Crystals of space group Cmmm that contain molybdenum, maximum zone-centre phonon frequency without LO shift and longitudinal speed of sound

This entry lists 8 crystals of space group Cmmm that contain molybdenum together with their maximum zone-centre phonon frequency without LO shift and longitudinal speed of sound, which I obtained from EAM calculations in LAMMPS.

| crystal | max. phonon at Γ, no LO shift (cm⁻¹) | longitudinal speed of sound (km/s) |
|---|---|---|
| Ta5Mo | 193.92 | 4.4 |
| TaMo | 224.10 | 5.1 |
| TaW4Mo3 | 255.66 | 5.4 |
| WMo | 266.91 | 5.7 |
| TaWMo4 | 269.50 | 5.7 |
| TiTaMo4 | 283.07 | 5.8 |
| TiMo7 | 290.91 | 6.3 |
| TiMo3 | 292.49 | 6.2 |

TiMo7 has the highest longitudinal speed of sound in the table, 6.3 km/s, and Ta5Mo the lowest, 4.4 km/s. Crystals with a higher maximum zone-centre phonon frequency without LO shift mostly have a higher longitudinal speed of sound as well, though not without exceptions. An exception I find is TiMo3, whose maximum zone-centre phonon frequency without LO shift (292.49 cm⁻¹) is higher than that of TiMo7 (290.91 cm⁻¹) while its longitudinal speed of sound (6.2 km/s) is lower than that of TiMo7 (6.3 km/s). Averaged over the 3 crystals that contain titanium, the longitudinal speed of sound is 6.1 km/s. For the rest it is 5.3 km/s.